We calculated the density of states near the Fermi level and maximum atomic spin moment of 11 point defects in crystals that contain gallium using PBE as implemented in GPAW, and the results are collected in the following table.

| crystal | crystal structure | defect | DOS within 0.4 eV of the Fermi level (states/eV per atom) | max. spin moment of an atom (μB) |
|---|---|---|---|---|
| YGa5Co | P4/mmm | Mn-doped, cell of 28 atoms | 0.38 | 1.48 |
| Mn2Al2GaGe | P4mm | Mn vacancy, cell of 23 atoms | 0.47 | 2.22 |
| GaRu3 | P6_3/mmc | Si-doped, cell of 24 atoms | 1.31 | 0.22 |
| MnGaGe | P4/nmm | 12.5% Ti | 0.46 | 2.28 |
| Ga4FeAgSe8 | C2 | Br-doped, cell of 28 atoms | 0.28 | 3.24 |
| MnGa2S4 | – | Bi-doped, sheet, cell of 28 atoms | 0.27 | 3.94 |
| MnGa4 | Im-3m | Mo-doped, cell of 30 atoms | 0.33 | 1.11 |
| V3Ga | Pm-3n | 25% Hg | 1.33 | 0.00 |
| MnGaCo2 | Heusler | Ga-on-Co antisite, cell of 32 atoms | 0.59 | 2.68 |
| Ga2FeSe4 | P-42m | Se vacancy, cell of 27 atoms | 0.36 | 3.18 |
| GaCo | CsCl type | Ru-doped, cell of 32 atoms | 0.67 | 1.55 |

The maximum atomic spin moment is largest for Bi-doped MnGa2S4 (3.94 μB) and smallest for V3Ga with 25% Hg (0.00 μB). In general, a larger maximum atomic spin moment goes along with a lower density of states near the Fermi level in this set. Not all pairs follow the trend. For the Ga-on-Co antisite in MnGaCo2, the maximum atomic spin moment is larger than for Mo-doped MnGa4 (2.68 μB against 1.11 μB), while the density of states near the Fermi level of the Ga-on-Co antisite in MnGaCo2 (0.59 states/eV per atom) is higher than that of Mo-doped MnGa4 (0.33 states/eV per atom).